Films that contain tin and their ionisation energy, surface energy, electron affinity and band gap

The table lists 10 films that contain tin. For each, it gives the ionisation energy, surface energy, electron affinity and band gap. All values were calculated with LDA in SIESTA 5.4.2.

| crystal | crystal structure | film | ionisation energy (eV) | surface energy (J/m²) | electron affinity (eV) | band gap (eV) |
|---|---|---|---|---|---|---|
| NaSnP(11-20) | P6_3mc | 5.8 Å | 4.133 | 0.67 | 3.223 | 0.911 |
| SnPbTeSe(100) | P4/nmm | 4.4 Å | 4.783 | 0.37 | 3.708 | 1.075 |
| SnPb2TeSe2(110) | I4/mmm | 9.2 Å | 4.285 | 0.41 | 3.990 | 0.294 |
| GeSn2C(11-20) | R3m | 5.9 Å | 4.470 | 0.54 | 4.284 | 0.186 |
| GeSnSe2(110) | Cmc2_1 | 4.2 Å | 5.813 | 0.34 | 4.303 | 1.510 |
| ZnSnSb2(11-20) | R3m | 4.4 Å | 4.891 | 0.54 | 4.387 | 0.504 |
| ZnSnN2(11-20) | R3m | 3.4 Å | 5.763 | 1.42 | 4.604 | 1.159 |
| Cd2SnO4(010) | Pbam | 10.0 Å | 6.174 | 1.32 | 5.438 | 0.736 |
| SnSiO4(010) | Cmmm | 6.4 Å | 7.835 | 1.33 | 6.311 | 1.524 |
| SnO2(100) | rutile | 4.8 Å | 8.104 | 1.50 | 6.555 | 1.550 |

Among these crystals, SnO2(100) has the highest ionisation energy. NaSnP(11-20) has the lowest one. The ionisation energy and the electron affinity tend to rise together. A higher ionisation energy usually comes with a larger electron affinity. Some crystals may not follow. An exception is SnPbTeSe(100) compared with SnPb2TeSe2(110). Its ionisation energy is higher: 4.783 eV versus 4.285 eV. Its electron affinity is smaller: 3.708 eV versus 3.990 eV.